## Volume per atom and basal-plane product of resistivity and mean free path for crystals of space group I4/mmm

I ran PBEsol calculations in the unnamed plane-wave code for 16 crystals of space group I4/mmm, and the table gives the resulting volume per atom and basal-plane product of resistivity and mean free path.

\begin{tabular}{lrr}
\hline
crystal & volume per atom (Å³) & basal-plane product of resistivity and mean free path (×10⁻¹⁶ Ω m²) \\
\hline
Sc2PC2 & 12.405 & 17.676 \\
Ti2In & 18.085 & 8.951 \\
Ta3Mo2 & 16.571 & 5.888 \\
LiTi2 & 17.748 & 14.752 \\
Ta2CuRu & 14.958 & 8.108 \\
Ti3Cu2 & 14.363 & 7.268 \\
CaRh2P2 & 15.281 & 28.412 \\
SrNi2Ge2 & 17.297 & 9.129 \\
Pd2Mo & 14.808 & 23.140 \\
LiHf2 & 20.354 & 15.709 \\
RbN2 & 20.886 & 22.882 \\
Ni3Sn & 12.442 & 12.689 \\
PdPt3 & 14.875 & 4.231 \\
V2Sn & 15.379 & 13.006 \\
YRu2Si2 & 16.261 & 15.732 \\
Pd3Sn & 15.679 & 13.571 \\
\hline
\end{tabular}

In this set of crystals, the volume per atom and the basal-plane product of resistivity and mean free path do not appear to be related in any clear way. Although the volume per atom is almost identical for Ta2CuRu (14.958 Å³) and Pd2Mo (14.808 Å³), the basal-plane product of resistivity and mean free path differs markedly: 8.108 ×10⁻¹⁶ Ω m² against 23.140 ×10⁻¹⁶ Ω m². At the upper end of the volume per atom values is RbN2 with 20.886 Å³. At the lower end is Sc2PC2 with 12.405 Å³.